### Results for crystals that contain silicon, band gaps

Here are calculated values for 12 crystals that contain silicon, covering band gaps, obtained with DD-PBE0 using VASP 6.6.1. The crystal structures were relaxed beforehand with HSE06. The mean atomic mass given in the table is derived from the formula alone.

```
crystal,band gap (eV),mean atomic mass (u)
CaSi2O5 (C2/c),8.242,22.03
HfSiO4 (I4_1/amd),8.026,45.10
Zn2SiO4 (I-42d),5.803,31.83
Zn4SiGeO8 (I-4),5.183,35.02
SiC (P6_3mc),3.016,20.05
SiN (Pnnm),2.924,21.05
SiCN2 (Pmn2_1),2.878,17.03
SiC3N4 (Pm),2.769,15.02
Si3CN4 (Pm),2.108,19.04
MgSiP2 (I-42d),1.915,28.58
SiGe (P6_3mc),0.915,50.36
SiSn (P6_3mc),0.737,73.40
```

Looking at the band gap, the extremes are CaSi2O5 at 8.242 eV and SiSn at 0.737 eV. There is no obvious connection between the mean atomic mass and the band gap across these crystals. Taking only the 4 crystals that contain oxygen, the average band gap is 6.814 eV, compared with 2.158 eV for those that do not.